**Computed Fermi velocity and density of states near the Fermi level for a set of crystals that contain vanadium**

Using Elk at the PBE level, we have calculated the Fermi velocity and density of states near the Fermi level of 9 crystals that contain vanadium. The results are collected in the table below. The geometries used here were obtained from earlier relaxations with PBEsol. The mean atomic mass requires no calculation, as it is fixed by the chemical formula.

\begin{tabular}{lrrr}
\hline
crystal & mean Fermi velocity (×10⁵ m/s) & DOS within 0.2 eV of the Fermi level (states/eV per atom) & mean atomic mass (u) \\
\hline
VN (NiAs type) & 2.79 & 0.38 & 32.5 \\
TaVC2 (R-3m) & 4.92 & 0.41 & 64.0 \\
V2C (CdI2 type) & 2.24 & 0.52 & 38.0 \\
VMo3 (Cmmm) & 6.06 & 0.55 & 84.7 \\
V2N (CdI2 type) & 4.03 & 0.55 & 38.6 \\
V2CrFe (P4/mmm) & 2.51 & 0.60 & 52.4 \\
VH (rock salt) & 3.06 & 0.78 & 26.0 \\
VRe3 (Cmmm) & 5.32 & 0.91 & 152.4 \\
VNiSi (half-Heusler) & 1.43 & 1.31 & 45.9 \\
\hline
\end{tabular}

Values of the density of states near the Fermi level range from 0.38 states/eV per atom for VN to 1.31 states/eV per atom for VNiSi. The mean atomic mass and the density of states near the Fermi level do not appear to be related in any systematic way here.